This report covers 14 point defects in crystals that contain tantalum. Their density of states near the Fermi level and defect formation energy were obtained from rev-vdW-DF2 calculations carried out in Quantum ESPRESSO and are given in the following table.

| crystal | crystal structure | defect | DOS within 0.4 eV of the Fermi level (states/eV per atom) | defect formation energy (eV) |
|---|---|---|---|---|
| TaWS4 | P-6m2 | Ta vacancy, cell of 23 atoms | 0.28 | 5.3 |
| TaWSe2S2 | P3m1 | W vacancy, cell of 23 atoms | 0.65 | 5.1 |
| TaWMoS6 | Cm | W-on-S antisite (site 5 of 6), cell of 27 atoms | 0.21 | 4.9 |
| TaWSe3S | P3m1 | Ta vacancy, cell of 23 atoms | 0.30 | 4.4 |
| TaW2MoSe8 | Pmm2 | W-on-Se antisite (site 1 of 4), cell of 24 atoms | 0.10 | 4.2 |
| TaMoSeS3 | P3m1 | Mo-on-Se antisite, cell of 24 atoms | 0.46 | 4.0 |
| TaWTeS3 | P3m1 | S interstitial, cell of 25 atoms | 0.56 | 3.3 |
| Ta2PdSe6 | C2/m | Pd-on-Ta antisite, cell of 27 atoms | 0.29 | 3.1 |
| TaWTe4 | P-6m2 | W vacancy, cell of 23 atoms | 0.69 | 2.2 |
| Ta2PdS6 | C2/m | Pd-on-S antisite (site 2 of 3), cell of 27 atoms | 0.17 | 2.1 |
| TaMoTe4 | P-6m2 | Ta vacancy, cell of 23 atoms | 0.31 | 1.9 |
| TaPtSe4 | P-3m1 | Pt interstitial, cell of 25 atoms | 0.41 | 0.9 |
| TaMoTeSe3 | P3m1 | Cu interstitial, cell of 25 atoms | 0.43 | 0.7 |
| TaMoSe4 | P-6m2 | H interstitial, cell of 25 atoms | 0.27 | −0.7 |

The highest defect formation energy in the table belongs to the Ta vacancy in TaWS4 (5.3 eV), the lowest to the H interstitial in TaMoSe4 (−0.7 eV). The data do not show any evident connection between the density of states near the Fermi level and the defect formation energy. For the 7 entries that contain tungsten, the mean defect formation energy amounts to 4.2 eV, as against 1.7 eV for the remainder. The defects are neutral, and their energies refer to atoms exchanged with the pure elements.